The lattice parameter c and c-axis phonon-limited resistivity at 300 K of crystals of space group P-31m

The table below lists the lattice parameter c and c-axis phonon-limited resistivity at 300 K of 8 crystals of space group P-31m, all calculated with r2SCAN in the unnamed plane-wave code.

| crystal | c (Å) | c-axis phonon-limited resistivity at 300 K (μΩ cm) |
|---|---|---|
| V6CN2 | 4.51 | 25 |
| Ti2N | 4.75 | 104 |
| Ta2C | 4.91 | 24 |
| Ta6CN2 | 4.92 | 20 |
| Ta2N | 4.93 | 19 |
| Nb6CN2 | 4.98 | 23 |
| Nb2N | 4.98 | 27 |
| Sc6O | 5.22 | 36 |

The highest c-axis phonon-limited resistivity at 300 K in the table belongs to Ti2N (104 μΩ cm), the lowest to Ta2N (19 μΩ cm). The lattice parameter c and the c-axis phonon-limited resistivity at 300 K do not appear to be related in any clear way for these crystals. Along the series V6CN2 25 μΩ cm, Nb6CN2 23 μΩ cm, Ta6CN2 20 μΩ cm, in which a single element moves down its group, the c-axis phonon-limited resistivity at 300 K goes down with every step.